Computed band gaps for crystals of space group R3m that contain tellurium

I computed the band gaps for 8 crystals of space group R3m that contain tellurium with r2SCAN0, using VASP 6.6.1, and collect the results in the following table. All structures were first relaxed with PBEsol, and I used them as they were. The column of mean atomic mass needs no calculation, since the formula determines it.

| crystal | mean atomic mass (u) | band gap (eV) |
|---|---|---|
| MgHgTeSe | 108 | 1.922 |
| TaCu3Te3Se | 104 | 2.508 |
| CdHg4Te5 | 155 | 0.967 |
| Cd3HgTe4 | 131 | 1.706 |
| CdHgTeSe | 130 | 1.268 |
| SnPb4Te4Se | 154 | 1.354 |
| HgPb3Te4 | 167 | 1.610 |
| MgPbTeSe | 110 | 1.733 |

The mean atomic mass and the band gap tend to move in opposite directions: where the mean atomic mass is higher, the band gap is mostly smaller. One counterexample is HgPb3Te4 compared with CdHgTeSe. Its mean atomic mass is higher (167 u versus 130 u), while its band gap is larger (1.610 eV versus 1.268 eV). I find the largest band gap for TaCu3Te3Se (2.508 eV) and the smallest for CdHg4Te5 (0.967 eV).